For 18 crystals that contain tantalum, the densities of states near the Fermi level given here were calculated with r2SCAN, using VASP. All structures used here were previously relaxed with PBE. The mean atomic mass in the table is not a result of the calculations but follows directly from the chemical formula.

\begin{tabular}{lrrr}
\hline
crystal & structure & mean atomic mass (u) & DOS within 0.2 eV of the Fermi level (states/eV per atom) \\
\hline
TaNbAsP & Cm & 94.94 & 0.145 \\
TaNbP2 & Pmm2 & 83.95 & 0.165 \\
HfTaCN & P3m1 & 96.36 & 0.182 \\
TiTa2Si4Ge2 & C2 & 74.15 & 0.242 \\
TiTa2Nb2C5 & Cm & 65.56 & 0.289 \\
Ta2NbC3 & Immm & 81.81 & 0.305 \\
TaRuO4 & Cmmm & 57.67 & 0.334 \\
Ta2NbSi4Ge2 & C2 & 79.16 & 0.337 \\
Li2Ta2P3Cl3 & Amm2 & 57.51 & 0.341 \\
Ta2V3CN4 & P3m1 & 58.28 & 0.350 \\
HfTa2N3 & P-3m1 & 97.07 & 0.359 \\
Ta2W2C3N & Fmm2 & 97.45 & 0.363 \\
TaW6 & Fmmm & 183.43 & 0.364 \\
Ta4Ge3C & Pm & 119.21 & 0.450 \\
TaNbO4 & Cmmm & 56.31 & 0.457 \\
TaAlCoNi & P4mm & 81.39 & 0.677 \\
TaNb3P4 & Cmmm & 72.95 & 0.701 \\
TaRuW & P3m1 & 155.29 & 0.915 \\
\hline
\end{tabular}

No consistent relation between the mean atomic mass and the density of states near the Fermi level can be seen in these data. The 3 crystals that contain tungsten have a mean density of states near the Fermi level of 0.547 states/eV per atom, against 0.356 states/eV per atom for the remaining entries.